# Point defects in crystals that contain oxygen: gap between filled and empty levels and maximum atomic spin moment

I calculated the gap between filled and empty levels and maximum atomic spin moment of 15 point defects in crystals that contain oxygen with PBEsol, using CP2K, and collected the results in the table below. The structures used here had already been relaxed with r2SCAN.

```
crystal	crystal structure	defect	gap between filled and empty levels (eV)	max. spin moment of an atom (μB)
SrO2	Cmcm	Y-doped, cell of 36 atoms	0.90	0.519
ZrO2	rutile	N-doped, cell of 24 atoms	0.72	0.872
GeO2	P4_12_12	In-doped, cell of 24 atoms	0.57	0.497
Y2TaNbO8	P2	6.25% N	0.54	0.769
BaAlBO3F2	P-62c	Al vacancy, cell of 47 atoms	0.37	0.767
BaZr2SnO6	Pmm2	Au-doped, cell of 40 atoms	0.25	0.352
BiVO4	I4_1/a	close pair of Cl dopants, cell of 24 atoms	0.20	1.845
ZrHfO4	Pc	12.5% N	0.13	0.760
Li2TaSbO6	R3	Hf-doped, cell of 40 atoms	0.00	0.108
Cd6SnO8	Fm-3m	O interstitial, cell of 31 atoms	0.00	0.000
Si2GeSnO8	Pm	Si vacancy (site 2 of 2), cell of 47 atoms	0.00	0.689
Sr2MnO4	I4/mmm	Fe-doped, cell of 28 atoms	0.00	3.184
BaSrTi2O6	P4mm	16.7% N	0.00	0.800
SrWO4	I4_1/a	V-doped, cell of 24 atoms	0.00	0.249
Mg4HfTiO8	P222_1	Mg vacancy (site 2 of 3), cell of 27 atoms	0.00	0.575
```

For Y2TaNbO8 with 6.25% N I get a maximum atomic spin moment of 0.769 μB and for ZrHfO4 with 12.5% N one of 0.760 μB, nearly the same. The gap between filled and empty levels, however, is 0.54 eV for Y2TaNbO8 with 6.25% N and 0.13 eV for ZrHfO4 with 12.5% N. Across this table, the gap between filled and empty levels shows no clear dependence on the maximum atomic spin moment.